**Crystals of space group R3m: calculated shear modulus, Poisson's ratio, bulk modulus and elastic constant C11**

I ran MACE-MPA-0 calculations in MACE for 18 crystals of space group R3m and collected their shear modulus, Poisson's ratio, bulk modulus and elastic constant C11 in the table below.

| crystal | shear modulus (GPa) | Poisson's ratio | bulk modulus (GPa) | C11 (GPa) |
|---|---|---|---|---|
| TiSiC2 | 59.4 | 0.333 | 158 | 285.8 |
| Ga3In2Sb5 | 21.4 | 0.295 | 45 | 79.1 |
| Nb2Si3C5 | 37.6 | 0.405 | 186 | 296.2 |
| InB4Sb5 | 27.5 | 0.352 | 84 | 148.7 |
| NbSiC2 | 67.8 | 0.312 | 157 | 252.9 |
| ZrHfCO | 104.4 | 0.291 | 216 | 367.9 |
| Ga4InSbP4 | 32.8 | 0.288 | 66 | 109.3 |
| ScInCdO4 | 35.0 | 0.374 | 128 | 192.0 |
| Si7Ge3 | 46.9 | 0.261 | 83 | 155.8 |
| Mg2TeSe | 14.6 | 0.347 | 43 | 66.6 |
| Si5Ge4C | 37.7 | 0.294 | 79 | 133.7 |
| Mg2ZnBeTe4 | 17.7 | 0.330 | 46 | 71.4 |
| Ta2Co9Mo | 108.6 | 0.298 | 232 | 395.6 |
| InAlSb2 | 20.0 | 0.305 | 45 | 75.7 |
| Zn4CdTeS4 | 21.8 | 0.322 | 54 | 81.1 |
| Si9Sn | 39.5 | 0.286 | 79 | 137.9 |
| HfV4CN4 | 108.8 | 0.311 | 251 | 371.3 |
| MgAlGaSe4 | 15.9 | 0.319 | 39 | 68.2 |

The shear modulus ranges from 14.6 GPa for Mg2TeSe to 108.8 GPa for HfV4CN4. The data show a positive link between elastic constant C11 and shear modulus, although some crystals may not follow it. An example against the trend: Nb2Si3C5 has a higher elastic constant C11 than Si7Ge3, 296.2 GPa compared with 155.8 GPa, and still a lower shear modulus, 37.6 GPa compared with 46.9 GPa. Taking only the 6 crystals that contain carbon, I get a mean shear modulus of 69.3 GPa, compared with 33.5 GPa for all other entries.